Calculated transverse speed of sound and lattice parameter a of crystals of space group P-42_1m

Values of transverse speed of sound and lattice parameter a for 11 crystals of space group P-42_1m are given below. They were calculated with UPET at the PET-OMat-S level.

\begin{tabular}{lrr}
\hline
crystal & transverse speed of sound (km/s) & a (Å) \\
\hline
Ag3Se2 & 1.24 & 7.0595 \\
TaNbO4 & 3.12 & 4.9302 \\
RuWO4 & 3.45 & 4.8466 \\
TaVO4 & 3.50 & 4.7308 \\
TiSnO4 & 3.98 & 4.7338 \\
HfTaO4 & 3.03 & 4.8749 \\
MnCu2SnSe2S2 & 2.10 & 5.6530 \\
Ta2VO6 & 3.34 & 4.8201 \\
NaGe5 & 2.37 & 5.6769 \\
NbVO4 & 3.97 & 4.7542 \\
HfVO4 & 3.80 & 4.7053 \\
\hline
\end{tabular}

Crystals with a higher transverse speed of sound mostly have a smaller lattice parameter a. Compare TiSnO4 with HfVO4. The transverse speed of sound is 3.98 km/s for TiSnO4 and 3.80 km/s for HfVO4. The lattice parameter a is 4.7338 Å for TiSnO4 and 4.7053 Å for HfVO4, so TiSnO4 has the larger lattice parameter a despite its higher transverse speed of sound. Another case is NbVO4 compared with TaVO4. NbVO4 has the higher transverse speed of sound of the two, 3.97 km/s, while TaVO4 has 3.50 km/s. However, the lattice parameter a of NbVO4 is 4.7542 Å, which is larger than the value for TaVO4, 4.7308 Å. For TiSnO4 the transverse speed of sound is 3.98 km/s, the highest value here. For Ag3Se2 it is 1.24 km/s, the lowest value. Mean transverse speed of sound: 3.52 km/s for the 8 crystals that contain oxygen, 1.90 km/s for the rest.